The table lists the lattice parameter a and effective electron mass of 10 crystals with the zinc-blende structure, calculated with r2SCAN+D3(BJ) in GPAW. No calculation is needed for the mean atomic mass, which follows from the composition given by the formula.

```
crystal  a (Å)  mean atomic mass (u)  electron mass (mₑ)
PbTe     7.240                167.40                0.47
CuI      6.001                 95.22                0.18
CuBr     5.632                 71.72                0.19
GaP      5.456                 50.35                0.30
CuCl     5.334                 49.50                0.27
GaN      4.529                 41.87                0.17
BP       4.521                 20.89                0.30
BeS      4.854                 20.54                0.36
AlN      4.364                 20.49                0.37
BN       3.600                 12.41                0.37
```

- Mean atomic mass and lattice parameter a are positively correlated in this set: crystals whose mean atomic mass is higher mostly have a larger lattice parameter a.
- This does not apply to every pair. GaN has a higher mean atomic mass than BeS (41.87 u and 20.54 u) and nevertheless a smaller lattice parameter a (4.529 Å and 4.854 Å).
- The largest lattice parameter a in the table belongs to PbTe (7.240 Å), the smallest lattice parameter a to BN (3.600 Å).
- For CuCl 5.334 Å, CuBr 5.632 Å, CuI 6.001 Å, where only one element changes down a group, each step brings a rise in the lattice parameter a.